**Ionisation energy and band gap for a set of films with (110) faces**

The table lists the ionisation energy and band gap of 11 films with (110) faces, calculated with PBEsol in GPAW 26.7.0.

```
crystal	crystal structure	film	ionisation energy (eV)	band gap (eV)
Sn(110)	diamond	11.6 Å, H-capped	4.4	0.3
Ga2GeTe(110)	I-42d	16.8 Å	4.6	0.5
CsKMnH6(110)	F-43m	9.0 Å	5.0	1.7
Zn3TeSe2(110)	–	12 Å, Te at the surface	5.1	1.4
Si(110)	diamond	3.8 Å, H-capped	5.1	2.0
Cs2PtH6(110)	Fm-3m	9.4 Å	5.2	3.7
MgSiAs2(110)	I-42d	8.4 Å	5.2	0.9
KF(110)	rock salt	11.3 Å	5.6	4.8
LiI(110)	rock salt	10.5 Å	5.7	3.6
K2AgF3(110)	–	11 Å, Ag at the surface	6.3	1.9
Zn2SiO4(110)	I-42d	9.9 Å	7.7	2.2
```

KF(110) has the largest band gap in the table (4.8 eV), and Sn(110) has the smallest band gap (0.3 eV). The data show a general trend of band gap rising with ionisation energy. Compared with Cs2PtH6(110), K2AgF3(110) has a higher ionisation energy (6.3 eV against 5.2 eV), while its band gap is smaller (1.9 eV against 3.7 eV). Despite similar ionisation energy (5.1 eV for Zn3TeSe2(110), 5.2 eV for Cs2PtH6(110)), the band gap differs markedly: 1.4 eV against 3.7 eV.